Films with (11-20) faces: band gap and electron affinity

This table gives calculated values of the band gap and electron affinity for 14 films with (11-20) faces. The calculations used PBE as implemented in Quantum ESPRESSO.

| crystal | crystal structure | film | band gap (eV) | electron affinity (eV) |
|---|---|---|---|---|
| MgZrO3(11-20) | R3c | 10.7 Å | 3.7 | 2.812 |
| CsGeCl3(11-20) | R3m | 7.7 Å | 3.2 | 2.721 |
| Si3Ge(11-20) | P3m1 | 3.9 Å, H-capped | 2.9 | 2.722 |
| Zn5Te2Se2S(11-20) | R3m | 6.2 Å | 1.8 | 3.708 |
| SrMgTeSe(11-20) | R3m | 6.5 Å | 1.8 | 2.520 |
| ZnCd2SeS2(11-20) | P3m1 | 8.3 Å | 1.7 | 4.248 |
| Al2In3Sb3As2(11-20) | R3m | 4.4 Å | 1.4 | 3.723 |
| Ca2NCl(11-20) | P-3m1 | 7.2 Å | 0.9 | 1.766 |
| HfSiC2(11-20) | P3m1 | 8.3 Å | 0.7 | 2.895 |
| Y2Te2O(11-20) | P-6m2 | 6.0 Å | 0.7 | 3.572 |
| GaInSb2(11-20) | P3m1 | 6.8 Å | 0.6 | 4.316 |
| Mg2Sn2SbAs3(11-20) | – | 9 Å, Sb at the surface | 0.4 | 4.497 |
| AlGaPN(11-20) | P3m1 | 10.6 Å | 0.4 | 4.636 |
| In2BiSb(11-20) | R3m | 9.5 Å | 0.4 | 3.948 |

On the whole, the crystals whose band gap is larger are those whose electron affinity is smaller. The trend does not hold everywhere. Compared with Ca2NCl(11-20), MgZrO3(11-20) has a larger band gap (3.7 eV against 0.9 eV), but its electron affinity is larger (2.812 eV against 1.766 eV). ZnCd2SeS2(11-20) and HfSiC2(11-20) also go against the trend. ZnCd2SeS2(11-20) has the larger band gap of the two, 1.7 eV against 0.7 eV, and still its electron affinity is larger, with 4.248 eV for ZnCd2SeS2(11-20) and 2.895 eV for HfSiC2(11-20). On average, the electron affinity is 4.121 eV for the 4 crystals that contain antimony and 3.160 eV for the rest.